For 10 crystals that contain indium, the effective electron mass, effective hole mass and band gap were calculated with MS2 using GPAW 26.7.0, and the results are given below. The crystal structures had been relaxed with PBEsol before these calculations. The mean atomic mass is taken from the formula, so it is not an output of the calculations.

| crystal | structure | mean atomic mass (u) | electron mass (mₑ) | hole mass (mₑ) | band gap (eV) |
|---|---|---|---|---|---|
| Ga5InSb3P3 | Pm | 77 | 0.1 | 0.125 | 0.495 |
| Ga5InSb2AsP3 | Pm | 73 | 0.1 | 0.139 | 0.617 |
| Ga5InSbAs2P3 | Pm | 69 | 0.1 | 0.167 | 0.656 |
| InI | Cmcm | 121 | 0.2 | 0.180 | 0.934 |
| AlInAsP | Pmm2 | 62 | 0.3 | 0.231 | 1.375 |
| InCl | Cmcm | 75 | 0.2 | 0.297 | 0.764 |
| AlGa4InN6 | Cm | 42 | 0.2 | 0.489 | 1.667 |
| AlGaIn2S6 | R3 | 52 | 0.1 | 0.671 | 1.487 |
| ScAlInN3 | P3m1 | 38 | 0.6 | 0.700 | 2.049 |
| ScInN2 | R3m | 47 | 0.2 | 0.908 | 1.285 |

- As a tendency, the band gap increases with the effective hole mass, so crystals with a larger effective hole mass mostly show a larger band gap.
- Compared with AlGa4InN6, ScInN2 has a larger effective hole mass (0.908 mₑ against 0.489 mₑ) but a smaller band gap (1.285 eV against 1.667 eV), which runs against the trend.
- The 3 crystals that contain nitrogen have a mean effective hole mass of 0.699 mₑ, while the others have one of 0.259 mₑ.